The table lists the volume per atom and density of 11 crystals that contain phosphorus, calculated with r2SCAN+D3(BJ) in GPAW. The mean atomic mass column was determined from the composition alone and did not depend on the calculations.

```
crystal	structure	volume per atom (Å³)	density (g/cm³)	mean atomic mass (u)
MgSiP2	P3m1	21.0	2.3	28.6
AlP	P4_2/mnm	21.3	2.3	29.0
Al3AsP2	P3m1	21.1	2.9	36.3
GaAlP2	P-4m2	20.3	3.2	39.7
AlGaSbP	Pmm2	24.2	4.3	62.4
AlGa2As2P	I-4m2	21.8	4.4	57.9
Ga4AsP3	P-4m2	20.8	4.4	55.8
Ga3AsP2	P3m1	21.0	4.6	57.7
Ga3As2P	P3m1	21.8	5.0	65.0
Ga3As2P	I-4m2	21.8	5.0	65.0
In3As2P	I-4m2	27.0	5.4	87.5
```

Among these crystals, the volume per atom reached its maximum of 27.0 Å³ for In3As2P and its minimum of 20.3 Å³ for GaAlP2. A tendency was seen for the volume per atom to be larger in crystals with a higher mean atomic mass.

For Ga4AsP3 and AlP, the relation was reversed: Ga4AsP3 had the higher mean atomic mass (55.8 u, compared with 29.0 u), yet its volume per atom (20.8 Å³) was smaller than that of AlP (21.3 Å³). GaAlP2 and MgSiP2 were also an exception: GaAlP2 had the higher mean atomic mass (39.7 u against 28.6 u), yet its volume per atom was smaller than that of MgSiP2 (20.3 Å³ against 21.0 Å³).